**Films with (11-20) faces that contain carbon: density of states near the Fermi level, mean nearest-neighbour distance, work function and surface energy**

For 11 films with (11-20) faces that contain carbon, we calculated the density of states near the Fermi level, mean nearest-neighbour distance, work function and surface energy. The calculations used LDA and were carried out in the unnamed code.

```
crystal             crystal structure   film  DOS within 0.2 eV of the Fermi level (states/eV per atom)  mean nearest-neighbour distance (Å)  work function (eV)  surface energy (J/m²)
WMo2C3(11-20)                   P-6m2  4.3 Å                                                        0.7                                 2.06                 4.6                   4.12
TiTaNbC3(11-20)                  P3m1  4.6 Å                                                        0.6                                 2.12                 4.3                   4.04
TiTa3C3(11-20)                    R3m  4.6 Å                                                        0.7                                 2.04                 4.2                   3.86
TiWC2(11-20)                     R-3m  6.0 Å                                                        0.4                                 2.04                 4.5                   3.58
TiMo3C2N2(11-20)                P-3m1  4.3 Å                                                        0.7                                 2.03                 4.2                   3.52
TaNbC2(11-20)                   P-6m2  6.0 Å                                                        0.5                                 2.09                 4.1                   2.93
YTaC2(11-20)                     R-3m  6.5 Å                                                        0.2                                 2.13                 3.3                   2.72
MoSiC2(11-20)                  P6_3mc  7.7 Å                                                        0.5                                 1.87                 4.9                   2.26
SiGe2C(11-20)                     R3m  7.1 Å                                                        0.2                                 1.99                 4.6                   1.02
SiSn2C(11-20)                     R3m  5.8 Å                                                        0.5                                 2.09                 4.8                   0.84
Si3Ge3Sn2C2(11-20)                R3m  5.6 Å                                                        0.3                                 2.12                 4.9                   0.68
```

Crystals with a higher surface energy tend to have a higher density of states near the Fermi level as well. YTaC2(11-20) and SiSn2C(11-20) go against this tendency. YTaC2(11-20) has the higher surface energy, 2.72 J/m² against 0.84 J/m². Yet its density of states near the Fermi level is lower, 0.2 states/eV per atom against 0.5 states/eV per atom. The surface energy barely separates TiWC2(11-20) (3.58 J/m²) from TiMo3C2N2(11-20) (3.52 J/m²). The density of states near the Fermi level does, at 0.4 states/eV per atom and 0.7 states/eV per atom.